Calculated transverse speed of sound, Poisson's ratio and volume per atom of 18 crystals that contain antimony are collected in the table. All values were obtained with GFN1-xTB in tblite.

```
crystal        structure  transverse speed of sound (km/s)  Poisson's ratio  volume per atom (Å³)
In6SbAs4P             Cm                              1.58            0.365                 28.70
In6SbAsP4           C222                              1.78            0.381                 27.92
Al4SbAsP2            R3m                              2.21            0.388                 22.18
Al3Ga3SbAs5         P3m1                              2.25            0.330                 23.57
AlGa7Sb2As6           R3                              2.33            0.272                 22.69
AlGa3SbAs2P           Cm                              2.41            0.308                 24.13
Al2Ga2SbAs2P        Ama2                              2.42            0.323                 23.47
Ga4SbAs2P           Amm2                              2.43            0.290                 24.81
Ga3SbAs2P2            Cm                              2.45            0.286                 21.98
Ga3InSbN3           Pmm2                              2.46            0.319                 15.89
Al6SbAs4P             Cm                              2.68            0.323                 22.07
Al2Ga5InSb2P6       Fmm2                              2.76            0.299                 23.70
Al2Ga4SbAs2P3         Cm                              2.78            0.287                 23.26
AlGa3SbP3           Amm2                              2.89            0.287                 23.35
Al4SbAsP2            I-4                              3.02            0.307                 22.11
B4SbAs2P             R3m                              4.66            0.195                 13.60
B5SbAs2P2          I-4m2                              4.92            0.194                 13.24
B4SbAsP2             R3m                              4.96            0.192                 13.36
```

Where the transverse speed of sound is higher, the Poisson's ratio is usually lower. Compared with AlGa7Sb2As6, Al6SbAs4P has a higher transverse speed of sound (2.68 km/s against 2.33 km/s) but a higher Poisson's ratio (0.323 against 0.272), contrary to the trend. The mean Poisson's ratio is 0.194 among the 3 crystals that contain boron and 0.318 among the rest. The Poisson's ratio is highest for Al4SbAsP2 (R3m) (0.388) and lowest for B4SbAsP2 (0.192).